We consider here 8 crystals that contain selenium, whose mean nearest-neighbour distance and maximum zone-centre phonon frequency without LO shift were computed with PET-OMat-S in UPET and are listed in the table that follows.

```
crystal       structure  mean nearest-neighbour distance (Å)  max. phonon at Γ, no LO shift (cm⁻¹)
ZnHgSe2             R3m                                2.545                                   194
Pb4Te2SeS          C2/m                                3.112                                   150
CaLuScTe2Se2       P2/m                                2.818                                   233
BaSe          rock salt                                3.344                                    99
CaLa4ZnSe8          I-4                                2.871                                   192
Zn2SeS             P3m1                                2.393                                   282
Cd2Pb2Te3Se        P3m1                                2.926                                   139
Co2SbAsSe2         P2_1                                2.424                                   284
```

No crystal in the table exceeds Co2SbAsSe2 in maximum zone-centre phonon frequency without LO shift (284 cm⁻¹), and none falls below BaSe (99 cm⁻¹). A larger mean nearest-neighbour distance tends to go with a lower maximum zone-centre phonon frequency without LO shift in this table. The tendency does not hold for Pb4Te2SeS and Cd2Pb2Te3Se. Although the mean nearest-neighbour distance of Pb4Te2SeS is larger (3.112 Å as against 2.926 Å), its maximum zone-centre phonon frequency without LO shift of 150 cm⁻¹ is higher than the 139 cm⁻¹ of Cd2Pb2Te3Se.